### Density, formation energy and minimum optical phonon frequency of crystals of space group P4/mmm

For 14 crystals of space group P4/mmm, density, formation energy and minimum optical phonon frequency were computed using PBEsol in the unnamed code, and the results are collected below.

| crystal | density (g/cm³) | formation energy (eV/atom) | min. optical phonon at Γ (cm⁻¹) |
|---|---|---|---|
| AlCu2Mo | 8.0 | −0.019 | 152.47 |
| FeNi | 8.8 | −0.054 | 213.47 |
| In6Pt | 8.7 | −0.138 | 16.84 |
| NbCrC2 | 7.1 | −0.152 | 186.37 |
| Al2CoW | 9.4 | −0.253 | 118.27 |
| AlRu2Mo | 9.7 | −0.264 | 116.32 |
| PtIrSi2 | 13.5 | −0.304 | 31.82 |
| Al5Fe3 | 5.1 | −0.371 | 133.73 |
| Sr6SeCN2 | 4.3 | −0.401 | −178.51 |
| KNaTa2Se6 | 5.8 | −0.680 | −36.90 |
| Ba2SnPbO6 | 7.8 | −2.017 | 73.66 |
| WMoO6 | 5.7 | −2.034 | −395.49 |
| Zr2SnPbO6 | 7.1 | −2.426 | −167.94 |
| Ba2Ti3PbO9 | 6.9 | −2.937 | −169.13 |

The formation energy ranges from −2.937 eV/atom for Ba2Ti3PbO9 to −0.019 eV/atom for AlCu2Mo. Sorting by formation energy puts the crystals roughly, but not strictly, in order of rising minimum optical phonon frequency.

Compare In6Pt with Al5Fe3. The formation energy of In6Pt is −0.138 eV/atom, that of Al5Fe3 −0.371 eV/atom, and yet the minimum optical phonon frequency of In6Pt (16.84 cm⁻¹) is lower than that of Al5Fe3 (133.73 cm⁻¹). The formation energy hardly separates Ba2SnPbO6 (−2.017 eV/atom) from WMoO6 (−2.034 eV/atom), yet the minimum optical phonon frequency does: 73.66 cm⁻¹ against −395.49 cm⁻¹. Negative values in the phonon frequencies below are imaginary frequencies written with a minus sign. Where one appears, the structure is not stable as given.